### Crystals that contain oxygen: calculated formation energy and elastic constant C12

We computed the formation energy and elastic constant C12 of 17 crystals that contain oxygen with PBEsol in CP2K 2026.2. The values are listed below.

```json
[
  {"crystal": "Ba2NbGaO6", "structure": "P4/mmm", "formation energy (eV/atom)": -2.7171, "C12 (GPa)": 99.53},
  {"crystal": "TaPbNO2", "structure": "P4/mmm", "formation energy (eV/atom)": -1.7390, "C12 (GPa)": 116.92},
  {"crystal": "BaTaAsO2", "structure": "P4/mmm", "formation energy (eV/atom)": -1.8861, "C12 (GPa)": 139.61},
  {"crystal": "SnSb2O6", "structure": "P-31m", "formation energy (eV/atom)": -1.1905, "C12 (GPa)": 105.08},
  {"crystal": "AlIn3O6", "structure": "R3", "formation energy (eV/atom)": -1.9035, "C12 (GPa)": 151.52},
  {"crystal": "Ba2ZrNbO6", "structure": "Fm-3m", "formation energy (eV/atom)": -3.1580, "C12 (GPa)": 89.41},
  {"crystal": "WSiO4", "structure": "I-4m2", "formation energy (eV/atom)": -2.0053, "C12 (GPa)": 145.91},
  {"crystal": "Sr3ZnO", "structure": "Pm-3m", "formation energy (eV/atom)": -1.0952, "C12 (GPa)": 27.98},
  {"crystal": "WO3", "structure": "ReO3 type", "formation energy (eV/atom)": -2.2431, "C12 (GPa)": 45.94},
  {"crystal": "HfGeO4", "structure": "P-4m2", "formation energy (eV/atom)": -2.4717, "C12 (GPa)": 259.71},
  {"crystal": "SiO2", "structure": "P4_12_12", "formation energy (eV/atom)": -2.7577, "C12 (GPa)": -0.40},
  {"crystal": "Ba3InO", "structure": "Pm-3m", "formation energy (eV/atom)": -1.2689, "C12 (GPa)": 24.20},
  {"crystal": "Ba3ZnO", "structure": "Pm-3m", "formation energy (eV/atom)": -1.0396, "C12 (GPa)": 23.26},
  {"crystal": "LuTaPb2O6", "structure": "R3", "formation energy (eV/atom)": -2.3487, "C12 (GPa)": 114.93},
  {"crystal": "CdO", "structure": "zinc blende", "formation energy (eV/atom)": -1.0152, "C12 (GPa)": 100.38},
  {"crystal": "InPO4", "structure": "I4_1/amd", "formation energy (eV/atom)": -1.9441, "C12 (GPa)": 34.87},
  {"crystal": "SrPbO3", "structure": "cubic perovskite", "formation energy (eV/atom)": -1.5979, "C12 (GPa)": 40.04}
]
```

Knowing the elastic constant C12 of a crystal in this set tells one little about its formation energy. The elastic constant C12 hardly distinguishes Ba2NbGaO6 (99.53 GPa) from CdO (100.38 GPa), but the formation energy does: −2.7171 eV/atom against −1.0152 eV/atom. Of all entries, HfGeO4 shows the highest elastic constant C12, at 259.71 GPa, while SiO2 shows the lowest elastic constant C12, at −0.40 GPa.